# Computed volume per atom and density for crystals that contain silicon

For 10 crystals that contain silicon, the volume per atom and density given below were calculated at the PET-OMAD-S level using UPET. Unlike the other columns, the mean atomic mass is determined by the formula alone.

```
crystal             volume per atom (Å³)  density (g/cm³)  mean atomic mass (u)
Pt6SiSn2 (P-6)                     16.35           16.204                159.55
Ta3SiC2 (P-3m1)                    12.78           12.880                 99.16
Hf5Si3 (P6_3/mcm)                  18.05           11.232                122.09
NbW2Si3Ge3 (I4mm)                  14.46            9.733                 84.75
TaWSi4 (P4/mmm)                    13.87            9.521                 79.52
Mg2PtSi (P6_3/mmc)                 16.72            6.747                 67.94
VSi2 (P6_422)                      12.45            4.763                 35.70
ZrTiSi2 (P-6m2)                    17.48            4.636                 48.82
CaSiAs2 (I-42d)                    23.57            3.841                 54.50
Si3C (C2/m)                        15.29            2.613                 24.07
```

In terms of volume per atom, CaSiAs2 (23.57 Å³) and VSi2 (12.45 Å³) mark the two ends of the range. No clear relation between volume per atom and density is evident in this table. Density equals the mean atomic mass divided by the volume per atom. With the mass in u and the volume in Å³, the quotient is multiplied by 1.6605 to give g/cm³.